## Table of formation energy, volume per atom and Fermi velocity, crystals of space group Pmmm that contain germanium

For 6 crystals of space group Pmmm that contain germanium, formation energy, volume per atom and Fermi velocity were calculated with PBEsol, using GPAW. The results are tabulated below. Atomic masses were taken from the formulas. They are not calculation output.

| crystal | formation energy (eV/atom) | mean atomic mass (u) | volume per atom (Å³) | mean Fermi velocity (×10⁵ m/s) |
|---|---|---|---|---|
| ZrTaGe2 | −0.39 | 104 | 17.46 | 5.88 |
| ZrNbSiGe | −0.48 | 71 | 16.97 | 5.22 |
| CoNiSiGe | −0.24 | 55 | 11.48 | 4.60 |
| ZrHfSiGe | −0.59 | 93 | 17.90 | 4.21 |
| ZrTiSiGe | −0.59 | 60 | 16.48 | 4.00 |
| TiVGe2 | −0.35 | 61 | 14.77 | 3.71 |

At the top of the volume per atom range is ZrHfSiGe with 17.90 Å³. At the bottom is CoNiSiGe with 11.48 Å³. The table shows a tendency for volume per atom to follow mean atomic mass. Crystals with a higher mean atomic mass mostly have a larger volume per atom. ZrTaGe2 and ZrHfSiGe break the pattern. Mean atomic mass: 104 u for ZrTaGe2, 93 u for ZrHfSiGe. Volume per atom: 17.46 Å³ for ZrTaGe2, 17.90 Å³ for ZrHfSiGe, so the volume per atom of ZrTaGe2 is smaller.